# Calculated densities of states near the Fermi level of crystals of space group Pm-3

For this exercise, 6 crystals of space group Pm-3 were calculated with revTPSS in VASP, and the table gives their densities of states near the Fermi level. Before these calculations, the structures were relaxed with a different method, PBE. No calculation is needed for the mean atomic mass, which is determined by the formula alone.

```
crystal  mean atomic mass (u)  DOS within 0.2 eV of the Fermi level (states/eV per atom)
V6FeGe                   54.3                                                       0.94
V6RuGe                   59.9                                                       0.90
V6OsGe                   71.1                                                       0.85
GaMo6As                  90.0                                                       0.47
InMo6As                  95.7                                                       0.52
Mo6SnAs                  96.2                                                       0.59
```

Here the density of states near the Fermi level and the mean atomic mass tend to move in opposite directions. Not every pair follows this. Although Mo6SnAs has a higher density of states near the Fermi level than GaMo6As (0.59 states/eV per atom against 0.47 states/eV per atom), its mean atomic mass is higher (96.2 u against 90.0 u). If we separate the 3 crystals that contain germanium from the rest, the mean density of states near the Fermi level is 0.90 states/eV per atom for the first group and 0.53 states/eV per atom for the second.